# Table of work function and net spin moment per atom for films that contain oxygen

Values of work function and net spin moment per atom for 6 films that contain oxygen. They were calculated in SIESTA with vdW-DF-cx. The calculations use structures relaxed beforehand with PBEsol.

| crystal | crystal structure | film | work function (eV) | net moment per atom (μB) |
|---|---|---|---|---|
| VO2(001) | P4_2/mnm | 4.2 Å | 4.6 | 0.11 |
| TiVO4(100) | P-42_1m | 6.8 Å | 5.2 | 0.16 |
| HfVO4(001) | P2_1 | 5.0 Å | 2.8 | 0.17 |
| NaNiO2(100) | C2/m | 7.5 Å | 5.6 | 0.24 |
| Mn2ZnO6(10-10) | P-31m | 12.4 Å | 6.9 | 0.44 |
| CrAg2O2(10-10) | – | 10 Å, Ag at the surface | 4.4 | 0.52 |

The net spin moment per atom does not follow the work function in any clear way in these data.